The following table contains calculated values of the density, formation energy and mean nearest-neighbour distance for 14 crystals of space group R3m. The calculations were carried out in UPET with PET-MAD-S 1.6.

```
crystal        density (g/cm³)  formation energy (eV/atom)  mean nearest-neighbour distance (Å)
GaAgSn                    7.81                        0.18                                2.829
GeSb2P2I2                 5.45                        0.10                                2.806
AgBiS2                    5.78                       -0.21                                2.596
Mg2ZnCd4Se7               4.87                       -0.97                                2.577
Cd5Hg3SeS7                5.84                       -0.60                                2.559
Al4Cd2Se7S                4.86                       -0.95                                2.539
Ga4InSb3P2                5.15                       -0.28                                2.497
Al6GaSb2As5               4.08                       -0.46                                2.487
Al4In4SbAs3P4             4.30                       -0.46                                2.448
Al2Ga2InP5                3.59                       -0.56                                2.379
VGe2B                     6.17                        0.33                                2.287
Si5Ge2SnC2                4.11                        0.46                                2.122
Al4GeC2                   3.47                        0.08                                2.112
VSiC2                     3.93                       -0.08                                1.905
```

Crystals with a larger mean nearest-neighbour distance mostly have a higher density as well. This does not hold for Mg2ZnCd4Se7 and VGe2B. The mean nearest-neighbour distance of Mg2ZnCd4Se7 is larger (2.577 Å against 2.287 Å), but its density is lower (4.87 g/cm³ against 6.17 g/cm³).

GaAgSn and GeSb2P2I2 have nearly the same mean nearest-neighbour distance (2.829 Å and 2.806 Å), but clearly different values of the density (7.81 g/cm³ and 5.45 g/cm³). The mean density is 3.84 g/cm³ among the 3 crystals that contain carbon and 5.26 g/cm³ among those that do not. The density ranges from 3.47 g/cm³ for Al4GeC2 to 7.81 g/cm³ for GaAgSn.